We calculate the band gap and formation energy of 15 crystals that contain oxygen. We use r2SCAN and run the calculations in GPAW. The table below shows the results.

\begin{tabular}{lrrr}
\hline
crystal & structure & band gap (eV) & formation energy (eV/atom) \\
\hline
W2S3O3 & Fmmm & 0.00 & -1.106 \\
TiTaPb2O6 & P4/mmm & 0.00 & -2.401 \\
LaCuO3 & cubic perovskite & 0.00 & -2.198 \\
Ba3HfTi2O9 & P4/mmm & 2.17 & -3.444 \\
WO3 & ReO3 type & 0.94 & -2.278 \\
WGeO4 & Pnna & 1.44 & -1.942 \\
NbAlPb2O6 & P4/mmm & 1.21 & -2.340 \\
Ba3SrSn2O8 & Amm2 & 3.44 & -2.593 \\
LaTi2BiO6 & R32 & 0.00 & -2.823 \\
SrCaHfSnO6 & F-43m & 4.70 & -2.986 \\
CaTiO3 & cubic perovskite & 2.34 & -3.360 \\
ZrTiGe2O6 & Pmm2 & 1.83 & -2.352 \\
ZrHfTi2O8 & Pmmm & 2.27 & -3.457 \\
IrRu3O8 & P2/m & 0.00 & -1.136 \\
Co4Cu3PtO8 & R-3m & 0.00 & -1.046 \\
\hline
\end{tabular}

The mean band gap is 3.05 eV for the 3 crystals that contain hafnium and 0.93 eV for all others. The formation energy and the band gap tend to move in opposite directions. A higher formation energy usually goes with a smaller band gap. LaTi2BiO6 has a formation energy of -2.823 eV/atom and a band gap of 0.00 eV. WGeO4 has a higher formation energy, -1.942 eV/atom. Its band gap, 1.44 eV, is nonetheless larger. This pair goes against the trend.